We calculated the density and bulk modulus of 10 crystals that contain zinc with PET-OMat-S, using UPET 0.3.1, and collect the results in the table below.

```
crystal       structure  density (g/cm³)  bulk modulus (GPa)
Zn3In2             R-3m            6.598                  41
Zn2HgTe3          I-4m2            6.206                  39
YZnCu              Imm2            6.362                  69
Zn3SiGe2C3S3       P31c            4.590                 110
MgZnCd2S4           I-4            3.867                  57
MgZn2CdSe3S          Cm            4.446                  52
ZnBe4Pd           F-43m            5.852                 142
ZnIn2Se2S2         Cmm2            4.622                  37
Mg3Zn3Se4S2      Pmn2_1            3.743                  53
Zr2ZnPd          P4/mmm            7.861                 115
```

No systematic correlation between the bulk modulus and the density is apparent in these data. Averaged over the 5 crystals that contain sulfur, the density is 4.254 g/cm³, against 6.576 g/cm³ for the others. The density ranges from 3.743 g/cm³ for Mg3Zn3Se4S2 to 7.861 g/cm³ for Zr2ZnPd.